## Data on formation energy and shear modulus for crystals that contain cadmium

The table lists formation energy and shear modulus for 10 crystals that contain cadmium, calculated with PET-OMat-S in UPET 0.3.1.

| crystal | formation energy (eV/atom) | shear modulus (GPa) |
|---|---|---|
| Ca3CdI2N2 (Cmm2) | -0.843 | 7 |
| MgZnCd2Te4 (P222_1) | -0.566 | 15 |
| Cd5Se4S (R3m) | -0.624 | 16 |
| Zn2Cd2Hg2Se3S3 (Pm) | -0.485 | 18 |
| CaCdPCl (Pmm2) | -1.052 | 22 |
| Zn3CdTeSe2S (Cmm2) | -0.624 | 23 |
| Cd6SnSe7 (I4/mmm) | -0.473 | 27 |
| Cd4TeS3 (Pm-3m) | -0.378 | 29 |
| Li2Cd2Pd3Pt9 (Fmm2) | -0.284 | 50 |
| CdPt7 (Fm-3m) | -0.111 | 51 |

A higher shear modulus mostly goes with a higher formation energy in this set. The tendency does not hold in every case. Compare CaCdPCl and MgZnCd2Te4: the former has the higher shear modulus (22 GPa against 15 GPa), but its formation energy is lower (-1.052 eV/atom against -0.566 eV/atom). The shear modulus is highest for CdPt7 (51 GPa) and lowest for Ca3CdI2N2 (7 GPa).